**Crystals that contain nitrogen: band gap, density and mean nearest-neighbour distance**

These are my LDA results from CP2K for 8 crystals that contain nitrogen, listing the band gap, density and mean nearest-neighbour distance of each.

| crystal | band gap (eV) | density (g/cm³) | mean nearest-neighbour distance (Å) |
|---|---|---|---|
| ZnGeN2 (P2_1/c) | 2.02 | 5.97 | 1.866 |
| YAlIn2N4 (I-42m) | 1.26 | 5.86 | 1.999 |
| InBN2 (P-62m) | 0.92 | 5.35 | 1.623 |
| Y2GaInN4 (Pm) | 0.68 | 5.72 | 2.068 |
| YIn3N4 (Pm-3m) | 0.00 | 7.90 | 2.343 |
| GaSb3N4 (P-43m) | 0.00 | 6.18 | 2.101 |
| Ga2InBiN2 (P3m1) | 0.00 | 7.57 | 2.122 |
| Al2Ga2SbN3 (Pm) | 0.00 | 5.27 | 1.993 |

In general, the mean nearest-neighbour distance goes down as the band gap goes up. Where the band gap is larger, the mean nearest-neighbour distance tends to be smaller. I'd point to Y2GaInN4 and Al2Ga2SbN3 as one exception. The band gap is 0.68 eV for Y2GaInN4 and 0.00 eV for Al2Ga2SbN3, while the mean nearest-neighbour distance is 2.068 Å for Y2GaInN4 and 1.993 Å for Al2Ga2SbN3, so the mean nearest-neighbour distance of Y2GaInN4 is larger despite its larger band gap. I get a mean band gap of 0.17 eV for the 4 crystals that contain gallium and 1.05 eV for all others. I would expect the measured densities to be slightly lower, since LDA usually gives slightly smaller volumes.